**Calculated surface energy and mean nearest-neighbour distance for films with (11-20) faces that contain silver**

This table holds calculated surface energy and mean nearest-neighbour distance for 6 films with (11-20) faces that contain silver. The method was PBE, run in SIESTA.

| crystal | crystal structure | film | surface energy (J/m²) | mean nearest-neighbour distance (Å) |
|---|---|---|---|---|
| AlAg(11-20) | WC type | 6.0 Å | 0.93 | 2.6999 |
| Ag2O(11-20) | CdI2 type | 12.8 Å | 0.95 | 2.2969 |
| Li2Ag(11-20) | R3m | 4.4 Å | 0.63 | 2.6633 |
| NiAg(11-20) | WC type | 6.8 Å | 1.32 | 2.5018 |
| CuAgBr2(11-20) | R3m | 6.3 Å | 0.05 | 2.4855 |
| BaAg2S2(11-20) | P-3m1 | 4.4 Å | 0.45 | 2.6195 |

Do not look for a pattern between surface energy and mean nearest-neighbour distance here. The table shows none. NiAg(11-20) has the highest surface energy in the table, at 1.32 J/m². CuAgBr2(11-20) has the lowest surface energy, at 0.05 J/m².